# Crystals of the CsCl type that contain gold and their mean nearest-neighbour distance, density of states near the Fermi level and formation energy

For 8 crystals of the CsCl type that contain gold, the table gives the mean nearest-neighbour distance, density of states near the Fermi level and formation energy. These values come from calculations with PBEsol, carried out in GPAW 26.7.0. The mean atomic mass comes straight from the formula and is not an outcome of the calculations.

| crystal | mean nearest-neighbour distance (Å) | DOS within 0.2 eV of the Fermi level (states/eV per atom) | formation energy (eV/atom) | mean atomic mass (u) |
|---|---|---|---|---|
| CuAu | 2.6538 | 0.3 | -0.0477 | 130.26 |
| LiAu | 2.6732 | 0.2 | -0.4999 | 101.95 |
| ZnAu | 2.7142 | 0.2 | -0.2339 | 131.18 |
| AuIr | 2.7305 | 1.6 | 0.6527 | 194.59 |
| CdAu | 2.8742 | 0.2 | -0.2021 | 154.69 |
| HfAu | 2.9131 | 1.2 | -0.4674 | 187.73 |
| InAu | 2.9617 | 0.4 | -0.1184 | 155.89 |
| LaAu | 3.2228 | 0.9 | -0.7491 | 167.94 |

If we compare the mean atomic mass with the mean nearest-neighbour distance, we find that the two rise together for the most part. One exception is AuIr compared with InAu. Although the mean atomic mass of AuIr is higher, at 194.59 u against 155.89 u, its mean nearest-neighbour distance of 2.7305 Å is smaller than the 2.9617 Å of InAu. Of all the crystals listed, LaAu has the largest mean nearest-neighbour distance (3.2228 Å) and CuAu the smallest (2.6538 Å).